# Results for point defects in crystals that contain strontium: outward shift of the neighbours and maximum gap near the Fermi level

The following table holds outward shift of the neighbours and maximum gap near the Fermi level of 8 point defects in crystals that contain strontium, as computed with LDA in VASP.

```
crystal     crystal structure                                               defect  mean outward shift of neighbours (Å)  max. gap near the Fermi level (eV)
SrAu2Se4               I4_1/a                         Au vacancy, cell of 27 atoms                                 −0.44                                 0.4
SrSe2                  I4/mcm                         Sr vacancy, cell of 23 atoms                                 −0.01                                 0.5
SrSe                rock salt                         Se vacancy, cell of 31 atoms                                  0.01                                 1.7
Ba2SrTi3O9               P4mm            O vacancy (site 3 of 6), cell of 29 atoms                                  0.11                                 1.9
Sr3ZrTi2O9              P-3m1                         Ti vacancy, cell of 29 atoms                                  0.06                                 2.1
Sr3Ca2O5                 C2/m  O vacancy (next to 1 Ca and 5 Sr), cell of 29 atoms                                  0.06                                 2.8
Sr2MgWO6                 I4/m                  Sr-on-Mg antisite, cell of 40 atoms                                  0.17                                 2.8
Sr2CaF6                 P-3m1                         Sr vacancy, cell of 35 atoms                                  0.15                                 7.0
```

The table shows the outward shift of the neighbours mostly following the maximum gap near the Fermi level: larger maximum gap near the Fermi level, larger outward shift of the neighbours. The O vacancy in Sr3Ca2O5 and the O vacancy in Ba2SrTi3O9 do not fit the tendency. With the larger maximum gap near the Fermi level (2.8 eV against 1.9 eV), the O vacancy in Sr3Ca2O5 still has the smaller outward shift of the neighbours (0.06 Å against 0.11 Å).